### Films that contain oxygen: calculated ionisation energy, electron affinity, band gap and surface energy

I ran revPBE calculations in SIESTA 5.4.2 for 8 films that contain oxygen, and the table gives the resulting ionisation energy, electron affinity, band gap and surface energy.

```
crystal        crystal structure    film  ionisation energy (eV)  electron affinity (eV)  band gap (eV)  surface energy (J/m²)
NaBiO2(001)                 C2/c   9.6 Å                    4.19                    2.44            1.8                    0.3
HfO2(001)                 rutile   8.1 Å                    4.93                    1.65            3.3                    1.9
Ta2O5(010)                  Pmmn  13.1 Å                    5.23                    4.10            1.1                    0.6
YTaO4(100)                 I-4m2   6.0 Å                    5.24                    3.55            1.7                    0.8
HfGeO4(10-10)             P6_3mc   5.2 Å                    5.43                    4.20            1.2                    1.1
Nb2O5(100)                  C2/m  19.4 Å                    5.52                    4.27            1.3                    0.6
In2O3(0001)                 R-3c   7.4 Å                    6.77                    5.17            1.6                    0.9
TiO2(010)                   Pnma   5.6 Å                    7.59                    4.24            3.3                    0.1
```

There was a general tendency for a larger electron affinity to go with a higher ionisation energy. NaBiO2(001) and HfO2(001) did not fit this. The electron affinity of NaBiO2(001) was larger (2.44 eV against 1.65 eV), but its ionisation energy was lower, 4.19 eV against 4.93 eV. With almost equal electron affinity, 4.20 eV for HfGeO4(10-10) and 4.24 eV for TiO2(010), the two still differed clearly in ionisation energy, 5.43 eV against 7.59 eV.